# Calculated outward shift of the neighbours and defect formation energy for point defects in crystals that contain aluminium

The values of outward shift of the neighbours and defect formation energy shown here for 13 point defects in crystals that contain aluminium come from r2SCAN calculations carried out in the unnamed code.

```
crystal,crystal structure,defect,mean outward shift of neighbours (Å),defect formation energy (eV)
TiNbAl2Ru4,R-3m,"Ti vacancy, cell of 31 atoms",0.0,5.4
Y2Al4FeGe2,I4/mmm,"Ge-on-Al antisite, cell of 36 atoms",0.0,0.2
AlAs,NiAs type,"Al vacancy, cell of 71 atoms",0.0,1.0
Al2GaInO6,R3,"Ga vacancy, cell of 39 atoms",0.2,9.7
AlGaIn4As6,Cm,"As vacancy (site 3 of 4), cell of 35 atoms",-0.2,2.8
TiAlRu2,P4/mmm,"Ru-on-Al antisite, cell of 32 atoms",0.0,2.7
Al4As3P,Amm2,"Al vacancy (next to 3 As and 1 P), cell of 63 atoms",-0.1,5.0
Al7AgPt5Ru2,R3m,"Pt vacancy (site 5 of 5), cell of 44 atoms",0.0,2.9
Al4GaIn7N12,P3m1,"Ga-on-In antisite (site 1 of 3), cell of 24 atoms",-0.1,-1.1
AlGa3O6,R3,"O vacancy (site 2 of 2), cell of 39 atoms",-0.1,5.7
AlGa3P2N2,Cm,"Al vacancy, cell of 31 atoms",0.3,4.3
AlGa2InO6,Cm,"In-on-Ga antisite (site 2 of 2), cell of 30 atoms",0.2,1.0
Al4Ga3AsP6,R3m,"Ga-on-Al antisite (site 3 of 4), cell of 56 atoms",0.0,0.5
```

There is no clear trend linking the defect formation energy to the outward shift of the neighbours in this set. The Ga vacancy in Al2GaInO6 has the highest defect formation energy in the table, at 9.7 eV, while the Ga-on-In antisite in Al4GaIn7N12 has the lowest defect formation energy, at -1.1 eV. Averaged over the 3 entries that contain oxygen, the defect formation energy comes to 5.5 eV, against 2.4 eV for the remaining crystals. All defects are taken as neutral, with energies referred to the pure elements for any atoms added or removed.